The following table contains calculated values: the net spin moments per atom of 9 crystals of space group R-3m, obtained with rSCAN in VASP 6.6.1. The calculations use structures that had previously been relaxed with PBE. The mean atomic mass is not a result of the calculations. It follows directly from the chemical formula.

| crystal | mean atomic mass (u) | net moment per atom (μB) |
|---|---|---|
| NiO | 37.35 | 0.00 |
| Ni4PdPt | 89.38 | 0.62 |
| NaCrO2 | 26.75 | 0.75 |
| CoCu | 61.24 | 0.90 |
| CoAg | 83.40 | 0.93 |
| CoPd | 82.68 | 1.14 |
| Co4PdPt | 89.54 | 1.43 |
| Co3Pd | 70.80 | 1.51 |
| FeNi | 57.27 | 1.76 |

FeNi shows the largest net spin moment per atom in the table (1.76 μB), while the smallest belongs to NiO (0.00 μB). No clear connection between the mean atomic mass and the net spin moment per atom can be seen among these crystals.